## Crystals of space group C2/c: calculated minimum direct gaps

The following table summarises minimum direct gaps for 8 crystals of space group C2/c. The values were computed in GPAW at the GLLB-SC level. Prior to these calculations, the structures had been relaxed with r2SCAN. The mean atomic mass follows directly from the formula of each crystal and is not a calculated result.

```
crystal    mean atomic mass (u)  minimum direct gap (eV)
BaSe2                        98                    1.768
YIn2N3                       60                    1.967
SrTe2C2N2                    56                    3.982
CaC2                         21                    4.735
TiSi2O6                      22                    5.770
SrC2S2N2                     29                    6.317
CaZnSi2O6                    26                    7.423
SiO2                         20                   10.089
```

Values of the minimum direct gap range from 1.768 eV for BaSe2 to 10.089 eV for SiO2. The mean atomic mass and the minimum direct gap tend to move in opposite directions, a higher mean atomic mass usually being accompanied by a smaller minimum direct gap. The tendency does not hold for SrC2S2N2 compared with CaC2. With mean atomic mass values of 29 u and 21 u, their minimum direct gaps are 6.317 eV and 4.735 eV, so the minimum direct gap of SrC2S2N2 is larger.